For 9 crystals of space group F-43m I ran r2SCAN calculations in GPAW 26.7.0. The table shows the resulting effective electron mass and band gap. Before these calculations, the geometries had already been relaxed with PBEsol.

| crystal | electron mass (mₑ) | band gap (eV) |
|---|---|---|
| SrMgFeH6 | 0.994 | 2.107 |
| SrCaHfGeO6 | 0.887 | 5.299 |
| KCaHfNbO6 | 0.518 | 2.999 |
| KCaZrNbO6 | 0.508 | 2.890 |
| ZnAl4CdO8 | 0.349 | 3.881 |
| Li5PO | 0.210 | 1.160 |
| Li5SbO | 0.187 | 1.294 |
| Li5AsO | 0.149 | 0.898 |
| Li5BiO | 0.080 | 0.603 |

I get the largest effective electron mass for SrMgFeH6, 0.994 mₑ, and the smallest effective electron mass for Li5BiO, 0.080 mₑ. In general, the band gap and the effective electron mass go up together here. Where the band gap is larger, the effective electron mass tends to be larger too. One case that doesn't fit is ZnAl4CdO8 compared with SrMgFeH6. The band gap of ZnAl4CdO8 is 3.881 eV and that of SrMgFeH6 is 2.107 eV, but the effective electron mass of ZnAl4CdO8 (0.349 mₑ) is smaller than the 0.994 mₑ of SrMgFeH6. Averaged over the 4 crystals that contain lithium, the effective electron mass is 0.157 mₑ. For the rest it is 0.651 mₑ. Calculations of this kind don't tell you whether all of these crystals can actually be made, and some of them exist only on paper.